## Calculation results for crystals that contain cobalt, bulk modulus, volume per atom and Poisson's ratio

This table holds calculated bulk modulus, volume per atom and Poisson's ratio for 12 crystals that contain cobalt. The method was PET-OMat-S, run in UPET 0.3.1.

```
crystal	structure	bulk modulus (GPa)	volume per atom (Å³)	Poisson's ratio
Cs2MnCoI6	P-3m1	9.20	41.266	0.35
Al5CoNi	R3m	107.41	14.092	0.36
Al3CoNiAg	P3m1	133.15	13.350	0.34
MnFeCo2	C2/m	151.42	11.517	0.27
MnCoSn2O6	R3	157.69	11.985	0.30
Mn2FeCo5	C2/m	161.74	11.478	0.30
CoNi2Pd	I-4m2	171.90	12.011	0.30
CoNi2Cu4Ir	Pc	172.66	11.863	0.32
Co2Cu	P2/m	177.26	11.199	0.32
CoPtSi2	Pmc2_1	182.51	13.456	0.30
CoNi2Cu	P4mm	183.52	11.029	0.31
Co3Ni5Si2Ge2	P3m1	196.58	11.266	0.38
```

For Co3Ni5Si2Ge2, the Poisson's ratio is 0.38. No other crystal here reaches that. At the other end stands MnFeCo2, with 0.27. Here the Poisson's ratio does not follow the volume per atom in any clear pattern. 6 crystals in the table contain nickel. Their mean Poisson's ratio is 0.34. The others average 0.31.